# Calculated density, Poisson's ratio, transverse speed of sound and bulk modulus of crystals that contain selenium

Each of the 6 crystals that contain selenium in the table has its density, Poisson's ratio, transverse speed of sound and bulk modulus from a calculation with PET-MAD-S 1.6, run in UPET.

```json
[
  {"crystal": "Mg5SeS4 (R3m)", "density (g/cm³)": 2.333, "Poisson's ratio": 0.3409, "transverse speed of sound (km/s)": 2.91, "bulk modulus (GPa)": 55},
  {"crystal": "MgSnPbSe3 (P3m1)", "density (g/cm³)": 6.289, "Poisson's ratio": 0.2844, "transverse speed of sound (km/s)": 2.07, "bulk modulus (GPa)": 53},
  {"crystal": "Y4P2SeS2 (P-42m)", "density (g/cm³)": 3.413, "Poisson's ratio": 0.4124, "transverse speed of sound (km/s)": 1.67, "bulk modulus (GPa)": 51},
  {"crystal": "CdHg4Te4Se (P1)", "density (g/cm³)": 7.300, "Poisson's ratio": 0.3614, "transverse speed of sound (km/s)": 1.29, "bulk modulus (GPa)": 40},
  {"crystal": "TlAgSe2 (I-42d)", "density (g/cm³)": 6.718, "Poisson's ratio": 0.3896, "transverse speed of sound (km/s)": 1.29, "bulk modulus (GPa)": 47},
  {"crystal": "Y4P2Se3 (P-43m)", "density (g/cm³)": 3.772, "Poisson's ratio": 0.4399, "transverse speed of sound (km/s)": 1.26, "bulk modulus (GPa)": 48}
]
```

As a rule, though not without exceptions, a higher bulk modulus goes with a lower density in this table. MgSnPbSe3 and Y4P2SeS2 go against the tendency. With 53 GPa against 51 GPa, the bulk modulus of MgSnPbSe3 is higher, while its density, 6.289 g/cm³, is higher than that of Y4P2SeS2, 3.413 g/cm³. The density ranges from 2.333 g/cm³ for Mg5SeS4 to 7.300 g/cm³ for CdHg4Te4Se.